# Crystals that contain potassium: band gaps

We calculated the band gaps of 11 crystals that contain potassium with SCAN, using GPAW, and the results are listed below. We did not relax the structures with the same method. They had already been relaxed with PBEsol. The mean atomic mass in the table is not a calculated result. It follows directly from the formula.

| crystal | structure | mean atomic mass (u) | band gap (eV) |
|---|---|---|---|
| KBiO3 | cubic perovskite | 59.2 | 0.0 |
| K2SeBr6 | Fm-3m | 70.7 | 1.8 |
| KSrGeO3F | P-6m2 | 38.0 | 3.2 |
| KCu2Se2 | I4/mmm | 64.8 | 0.0 |
| K2PdC2 | P-3m1 | 41.7 | 1.5 |
| CsKMnH6 | F-43m | 25.9 | 3.5 |
| KHgSb | P6_3/mmc | 120.5 | 0.0 |
| KSrH3 | cubic perovskite | 25.9 | 2.2 |
| KLaSi4 | Pmmm | 48.4 | 0.0 |
| KAg | P4/mmm | 73.5 | 0.0 |
| K3BaSe2Cl | P4/mmm | 64.0 | 1.3 |

Crystals with a higher mean atomic mass tend to have a smaller band gap, though not in every case. An example that breaks the pattern: K2SeBr6 (mean atomic mass 70.7 u, band gap 1.8 eV) and KLaSi4 (mean atomic mass 48.4 u, band gap 0.0 eV). Although the mean atomic mass of K2SeBr6 is higher, its band gap is larger.

A calculated crystal is not always one that can be made. Some of the crystals here exist only on paper, and calculations like these cannot settle the question.